Computed lattice parameter a, density and formation energy for a set of crystals with the cubic perovskite structure

The table below lists the lattice parameter a, density and formation energy of 11 crystals with the cubic perovskite structure, calculated with MS2 in VASP 6.6.1. The mean atomic mass column is taken from the formula rather than from the calculations.

```json
[
  {"crystal": "CsCdI3", "a (Å)": 5.957, "mean atomic mass (u)": 125, "density (g/cm³)": 4.9, "formation energy (eV/atom)": -1.0994},
  {"crystal": "CsCdBr3", "a (Å)": 5.543, "mean atomic mass (u)": 97, "density (g/cm³)": 4.7, "formation energy (eV/atom)": -1.3812},
  {"crystal": "CsCdCl3", "a (Å)": 5.266, "mean atomic mass (u)": 70, "density (g/cm³)": 4.0, "formation energy (eV/atom)": -1.5730},
  {"crystal": "NaSbO3", "a (Å)": 3.909, "mean atomic mass (u)": 39, "density (g/cm³)": 5.4, "formation energy (eV/atom)": -1.6808},
  {"crystal": "AlInO3", "a (Å)": 3.663, "mean atomic mass (u)": 38, "density (g/cm³)": 6.4, "formation energy (eV/atom)": -2.0563},
  {"crystal": "CsCdF3", "a (Å)": 4.489, "mean atomic mass (u)": 60, "density (g/cm³)": 5.5, "formation energy (eV/atom)": -2.4492},
  {"crystal": "BaWO3", "a (Å)": 4.034, "mean atomic mass (u)": 74, "density (g/cm³)": 9.3, "formation energy (eV/atom)": -2.4880},
  {"crystal": "BaCrO3", "a (Å)": 3.907, "mean atomic mass (u)": 47, "density (g/cm³)": 6.6, "formation energy (eV/atom)": -2.5259},
  {"crystal": "BaMoO3", "a (Å)": 4.035, "mean atomic mass (u)": 56, "density (g/cm³)": 7.1, "formation energy (eV/atom)": -2.5484},
  {"crystal": "NaTaO3", "a (Å)": 3.946, "mean atomic mass (u)": 50, "density (g/cm³)": 6.8, "formation energy (eV/atom)": -2.7376},
  {"crystal": "LaAlO3", "a (Å)": 3.774, "mean atomic mass (u)": 43, "density (g/cm³)": 6.6, "formation energy (eV/atom)": -3.5522}
]
```

- There is a broad tendency for a higher density to go with a lower formation energy.
- For BaWO3 and LaAlO3 the pattern is reversed: BaWO3 has the higher density (9.3 g/cm³ vs 6.6 g/cm³) but the higher formation energy (−2.4880 eV/atom vs −3.5522 eV/atom).
- Averaged over the 3 crystals that contain barium, the density is 7.7 g/cm³. The remaining crystals average 5.5 g/cm³.